**Calculated maximum atomic spin moment, maximum gap near the Fermi level, distance to the site's neighbours and change in volume per atom of point defects in crystals that contain barium**

Using GPAW 26.7.0 at the PBE level, we obtain the maximum atomic spin moment, maximum gap near the Fermi level, distance to the site's neighbours and change in volume per atom of 8 point defects in crystals that contain barium, listed in the table.

```
crystal	crystal structure	defect	max. spin moment of an atom (μB)	max. gap near the Fermi level (eV)	mean distance to neighbours (Å)	change in volume (%)
BaSi6N8	Imm2	C-doped, cell of 30 atoms	0.21	2.0	1.7775	0.9
BaClF	P4/nmm	25% O	0.47	4.4	2.6921	1.4
BaLi4Se2I2	P4/mmm	Bi-doped, cell of 36 atoms	0.24	0.4	2.7721	2.1
BaF2	fluorite	12.5% Cs	0.05	6.5	2.9412	3.4
BaZrO3	cubic perovskite	16.7% N	0.27	1.8	2.1928	2.0
BaHfFe2O6	R3	Co-doped, cell of 30 atoms	3.72	0.3	2.0963	-0.5
BaGeF6	R-3m	B-doped, +1.6% biaxial strain in the (0001) plane, cell of 32 atoms	0.28	5.3	1.9135	0.3
Ba2I2O	Ibam	25% Se	0.30	2.5	3.8156	-3.2
```

Co-doped BaHfFe2O6 has the largest maximum atomic spin moment in the table (3.72 μB), and BaF2 with 12.5% Cs has the smallest maximum atomic spin moment (0.05 μB). The maximum atomic spin moment and the change in volume per atom tend to run in opposite directions: where the maximum atomic spin moment is larger, the change in volume per atom is usually smaller. A case that does not fit is the comparison of BaClF with 25% O (maximum atomic spin moment 0.47 μB, change in volume per atom 1.4 %) with B-doped BaGeF6 (maximum atomic spin moment 0.28 μB, change in volume per atom 0.3 %), where the larger maximum atomic spin moment is accompanied by a larger change in volume per atom. The 3 crystals that contain oxygen have a mean maximum atomic spin moment of 1.43 μB, and the others have one of 0.25 μB.